The following table gives 6 titanium vacancies in crystals that contain germanium together with their defect formation energy, density of states near the Fermi level, maximum shift of a host atom and outward shift of the neighbours, as obtained from PBEsol calculations run in GPAW.

| crystal | crystal structure | defect | defect formation energy (eV) | DOS within 0.4 eV of the Fermi level (states/eV per atom) | max. shift of a host atom (Å) | mean outward shift of neighbours (Å) |
|---|---|---|---|---|---|---|
| HfTi3Ge4 | Pmmm | Ti vacancy (next to 8 Ge and 4 Ti), cell of 31 atoms | 2.087 | 0.650 | 0.09 | -0.04 |
| Ti4Si3Ge | P2/m | Ti vacancy (site 2 of 2), cell of 31 atoms | 1.855 | 0.633 | 0.11 | -0.06 |
| Ti4Co7Ge6 | Im-3m | Ti vacancy, cell of 33 atoms | 2.856 | 0.627 | 0.13 | -0.04 |
| TiSiGe | F222 | Ti vacancy (next to 4 Ge and 6 Si), cell of 35 atoms | 3.656 | 0.432 | 0.14 | -0.03 |
| Ti4Si7Ge | C2 | Ti vacancy (site 3 of 3), cell of 23 atoms | 4.008 | 0.446 | 0.16 | -0.05 |
| ZrTiGe2 | Pmma | Ti vacancy, cell of 31 atoms | 1.857 | 0.566 | 0.37 | -0.09 |

As a rule, though not without exceptions, the crystals whose maximum shift of a host atom is larger have a lower density of states near the Fermi level. One exception is worth pointing out: the Ti vacancy in ZrTiGe2 has a larger maximum shift of a host atom than the Ti vacancy in TiSiGe (0.37 Å against 0.14 Å), but its density of states near the Fermi level is higher, 0.566 states/eV per atom compared with 0.432 states/eV per atom.

Averaged over the 3 crystals that contain silicon, the density of states near the Fermi level is 0.504 states/eV per atom. For the remaining crystals the average is 0.614 states/eV per atom. Of all the crystals in the table, the Ti vacancy in HfTi3Ge4 has the highest density of states near the Fermi level, at 0.650 states/eV per atom, and the Ti vacancy in TiSiGe the lowest density of states near the Fermi level, at 0.432 states/eV per atom.

Two conventions apply to the defects: they are neutral, and their energies are for atoms exchanged with the pure elements.